This table contains mean nearest-neighbour distance and density of 11 crystals of four elements, computed at the PET-MAD-S 1.6 level with UPET. No calculation is involved in the mean atomic mass, which is fixed by the formula.

| crystal | mean nearest-neighbour distance (Å) | mean atomic mass (u) | density (g/cm³) |
|---|---|---|---|
| MgHgH3F (Amm2) | 1.9271 | 41.15 | 5.7 |
| AlGa2SbN4 (Pm) | 1.9338 | 43.03 | 5.7 |
| YScInN3 (Amm2) | 2.1766 | 48.45 | 5.3 |
| Zr2HfTiSi8 (Cm) | 2.5344 | 52.79 | 5.5 |
| ScAuSn2O6 (Pmm2) | 2.0373 | 57.53 | 7.1 |
| TiAlWC (P6_3mc) | 2.2686 | 67.67 | 8.4 |
| Si2SnPbC2 (P3m1) | 2.1163 | 67.68 | 6.7 |
| Y2CdP2Br2 (R3m) | 2.6673 | 73.14 | 4.1 |
| ZnAlCu12Bi2 (P-6m2) | 2.5666 | 79.55 | 9.5 |
| NiPtSiGe (P2_1/m) | 2.3723 | 88.62 | 10.3 |
| YInPt2Sb (P4/nmm) | 2.7365 | 143.13 | 10.5 |

Where the mean atomic mass is higher, the mean nearest-neighbour distance is usually larger too. An exception is seen for Si2SnPbC2 and Zr2HfTiSi8: Si2SnPbC2 has the higher mean atomic mass of the two (67.68 u against 52.79 u), yet its mean nearest-neighbour distance is smaller (2.1163 Å against 2.5344 Å). At the top of the range in mean nearest-neighbour distance stands YInPt2Sb with 2.7365 Å. At the bottom stands MgHgH3F with 1.9271 Å.